Table of work function, surface energy, density of states near the Fermi level and mean nearest-neighbour distance for films that contain titanium

This table holds work function, surface energy, density of states near the Fermi level and mean nearest-neighbour distance for 10 films that contain titanium. The values come from PBEsol calculations run in the unnamed code.

```
crystal,crystal structure,film,work function (eV),surface energy (J/m²),DOS within 0.2 eV of the Fermi level (states/eV per atom),mean nearest-neighbour distance (Å)
TiVC2(110),P4/mmm,12.6 Å,4.187,1.6,0.35,2.051
Ti5Te2Se2(110),C2/m,13.4 Å,3.592,1.4,0.95,2.566
TiNbCN(11-20),R3m,6.1 Å,3.823,3.2,0.45,2.039
HfTi(010),Cm,4.6 Å,3.432,2.0,1.58,2.768
ZrHfTiN3(11-20),P3m1,7.8 Å,3.139,2.9,0.53,2.090
LaTiO3(100),Pnma,5.6 Å,2.640,1.2,0.53,2.001
TiAu4(101),I4/m,16.9 Å,5.149,1.7,0.50,2.754
Ti2InC(11-20),P6_3/mmc,7.8 Å,3.436,2.5,0.86,2.264
TiB2(10-11),P6/mmm,6.1 Å,4.531,3.5,0.35,1.899
TiSiGe(001),P2/c,9.0 Å,4.744,1.9,0.57,2.523
```

Crystals with a larger mean nearest-neighbour distance mostly have a higher density of states near the Fermi level as well. An exception appears with TiAu4(101) (mean nearest-neighbour distance 2.754 Å, density of states near the Fermi level 0.50 states/eV per atom) and Ti2InC(11-20) (mean nearest-neighbour distance 2.264 Å, density of states near the Fermi level 0.86 states/eV per atom): the crystal with the larger mean nearest-neighbour distance, TiAu4(101), has the lower density of states near the Fermi level. With a mean nearest-neighbour distance of 2.768 Å for HfTi(010) and 2.754 Å for TiAu4(101), the two are close in mean nearest-neighbour distance. Their densities of states near the Fermi level, 1.58 states/eV per atom and 0.50 states/eV per atom, are clearly apart.